Below are the gap between filled and empty levels and change in volume per atom of 8 molybdenum-doped crystals that contain sulfur. These were computed, not measured. We used GFN1-xTB as run in tblite.

| crystal | crystal structure | defect | gap between filled and empty levels (eV) | change in volume (%) |
|---|---|---|---|---|
| W4Se5S3 | P3m1 | Mo-doped, cell of 36 atoms | 1.191 | 0.20 |
| W4TeS7 | P3m1 | Mo-doped, cell of 36 atoms | 0.831 | 0.15 |
| W3SeS5 | Cm | Mo-doped, cell of 27 atoms | 1.642 | 0.20 |
| W4Se7S | P3m1 | Mo-doped, cell of 36 atoms | 0.879 | 0.29 |
| WSeS | P3m1 | Mo-doped, cell of 36 atoms | 1.267 | 0.25 |
| W4Se3S5 | P3m1 | Mo-doped, cell of 36 atoms | 0.828 | 0.20 |
| WS2 | R3m | Mo-doped, cell of 48 atoms | 1.763 | 0.08 |
| WS3 | ReO3 type | Mo-doped, cell of 32 atoms | 0.000 | -0.19 |

Change in volume per atom and gap between filled and empty levels showed no clear relation in this table. The largest gap between filled and empty levels belonged to Mo-doped WS2. It came to 1.763 eV. The smallest belonged to Mo-doped WS3, at 0.000 eV.